Below are the elastic constant C11, Debye temperature and elastic constant C12 of 10 crystals of three elements. All values were calculated at the PET-OMat-S level with UPET.

```
crystal   structure  C11 (GPa)  elastic Debye temperature (K)  C12 (GPa)
MgHg4Se5      I-4m2       67.7                         159.88       22.7
CaLaIn2      I4/mmm       70.5                         209.98       15.2
ZnIr3N        Pm-3m      351.3                         278.83      181.4
CoPtB2        I-4m2      369.7                         296.17      185.8
Ti2CuW       P4/mmm      202.8                         296.41      142.4
Co2AgRh        P3m1      278.3                         354.12      126.5
Mn4GeS8       F-43m      158.0                         388.71       78.0
Al3Co2Ir     P4/mmm      297.0                         505.42      142.8
Ta5AlC6       P-3m1      517.7                         538.44      175.3
Cr5W2N7       P-6m2      511.0                         649.61      133.8
```

MgHg4Se5 shows the lowest Debye temperature (159.88 K), and Cr5W2N7 the highest (649.61 K). There is a general tendency for the elastic constant C11 to be higher in crystals whose Debye temperature is higher, with some departures. This does not hold for Mn4GeS8 and ZnIr3N. Although the Debye temperature of Mn4GeS8 is higher (388.71 K compared with 278.83 K), its elastic constant C11 is lower (158.0 GPa compared with 351.3 GPa).